Calculated maximum atomic spin moment and gap between filled and empty levels of point defects in crystals that contain sodium

r2SCAN calculations performed in the unnamed plane-wave code provide the maximum atomic spin moment and gap between filled and empty levels of the 13 point defects in crystals that contain sodium collected here. All values refer to crystal structures that had been relaxed with PBE in an earlier step.

| crystal | crystal structure | defect | max. spin moment of an atom (μB) | gap between filled and empty levels (eV) |
|---|---|---|---|---|
| NaMnO2 | P2/c | O interstitial, cell of 33 atoms | 3.2 | 1.9 |
| RbNaH2O2 | Pm | N-doped, +1% biaxial strain in the (001) plane, cell of 36 atoms | 0.2 | 1.8 |
| Na6MgO4 | P6_3mc | N-doped, cell of 44 atoms | 0.7 | 1.1 |
| Ba2NaCu2AgO4 | P-1 | Pb-doped, cell of 30 atoms | 0.1 | 0.8 |
| KNaH2S2 | Pm | H vacancy (site 2 of 2), cell of 35 atoms | 0.7 | 0.7 |
| NaLiCr2O4 | P-1 | Pb-doped, cell of 32 atoms | 2.5 | 0.4 |
| Na2LiRh3O6 | C2/m | P-doped, cell of 36 atoms | 0.1 | 0.2 |
| NaAlO2 | R-3m | Al vacancy, cell of 51 atoms | 0.4 | 0.2 |
| Na2CoSnO4 | C2/m | Sb-doped, cell of 32 atoms | 2.4 | 0.1 |
| Na4Li2MnCl8 | I4/mmm | Na vacancy, cell of 29 atoms | 4.1 | 0.0 |
| NaLiNbSbO6 | R3 | Ti-doped, cell of 40 atoms | 0.1 | 0.0 |
| NaCo5O3F5 | Cm | O vacancy (site 3 of 3), cell of 27 atoms | 2.5 | 0.0 |
| NaLaSeO | R3m | As-doped, cell of 52 atoms | 0.4 | 0.0 |

Among the entries, 4 crystals contain lithium. Their mean gap between filled and empty levels is 0.2 eV, against 0.7 eV for the rest of the table. No clear relation between gap between filled and empty levels and maximum atomic spin moment is apparent in this table.